**Volume per atom and maximum zone-centre phonon frequency without LO shift for a set of crystals that contain indium**

The table covers 10 crystals that contain indium. Their volume per atom and maximum zone-centre phonon frequency without LO shift were not measured but calculated, using MS2 as implemented in VASP. The mean atomic mass in the table was not a result of the calculations but followed from the formula.

| crystal | structure | mean atomic mass (u) | volume per atom (Å³) | max. phonon at Γ, no LO shift (cm⁻¹) |
|---|---|---|---|---|
| InAs | rock salt | 95 | 22.5 | 113.5 |
| InSb | zinc blende | 118 | 34.7 | 172.3 |
| InAs | zinc blende | 95 | 28.4 | 208.3 |
| TiIn | P4/mmm | 81 | 18.6 | 257.0 |
| InN | rock salt | 64 | 12.5 | 269.5 |
| In2SbP | P-4m2 | 96 | 29.9 | 282.7 |
| InP | zinc blende | 73 | 25.7 | 308.4 |
| InN | zinc blende | 64 | 15.6 | 458.3 |
| ScInN2 | P4/mmm | 47 | 12.1 | 524.8 |
| InN | wurtzite | 64 | 15.7 | 563.4 |

Of all entries, InN (wurtzite) had the highest maximum zone-centre phonon frequency without LO shift, at 563.4 cm⁻¹, and InAs (rock salt) the lowest, at 113.5 cm⁻¹. Where the mean atomic mass was higher, the maximum zone-centre phonon frequency without LO shift was mostly lower. In2SbP and TiIn did not fit this. The mean atomic mass of In2SbP was higher (96 u against 81 u), but its maximum zone-centre phonon frequency without LO shift, 282.7 cm⁻¹, was higher than the 257.0 cm⁻¹ of TiIn. The series InN (zinc blende) 458.3 cm⁻¹, InP 308.4 cm⁻¹, InAs (zinc blende) 208.3 cm⁻¹, InSb 172.3 cm⁻¹ differed in only one element, taken from successive rows of one group, and its maximum zone-centre phonon frequency without LO shift decreased step by step.